For 8 crystals of space group P2 that contain oxygen, the density, lattice parameter a and band gap listed here come from calculations with r2SCAN, carried out in VASP. The mean atomic mass listed in the table is not a result of the calculations. It follows directly from the chemical formula.

```
crystal     mean atomic mass (u)  density (g/cm³)  a (Å)  band gap (eV)
MgZnMo2O8                     34              5.2   4.69           2.72
MgCdMo2O8                     38              5.4   4.86           2.76
TiV2WO8                       38              6.1   4.56           0.24
HfTi2GeO8                     40              5.6   5.37           3.20
TaAl2SbO8                     40              6.7   4.52           3.96
ZrHfSiGeO8                    42              6.8   4.80           4.74
ZrHf2TiO8                     52              6.5   5.56           3.47
MgCdW2O8                      53              7.4   4.86           3.55
```

There is a general trend linking the two properties. Crystals whose density is higher mostly have a mean atomic mass that is higher too. The comparison between TiV2WO8 and HfTi2GeO8 breaks the pattern. The density is 6.1 g/cm³ for TiV2WO8 and 5.6 g/cm³ for HfTi2GeO8, but the mean atomic mass of TiV2WO8, 38 u, is lower than the 40 u found for HfTi2GeO8. At first sight it seems odd that HfTi2GeO8 is the less dense of the two, since its atoms are heavier than those of TiV2WO8. The explanation lies in space: each atom of HfTi2GeO8 takes up 11.81 Å³ on average, against 10.53 Å³ for TiV2WO8, and that more than offsets the extra mass. The highest density in the table belongs to MgCdW2O8, at 7.4 g/cm³, while MgZnMo2O8 sits at the other end with 5.2 g/cm³.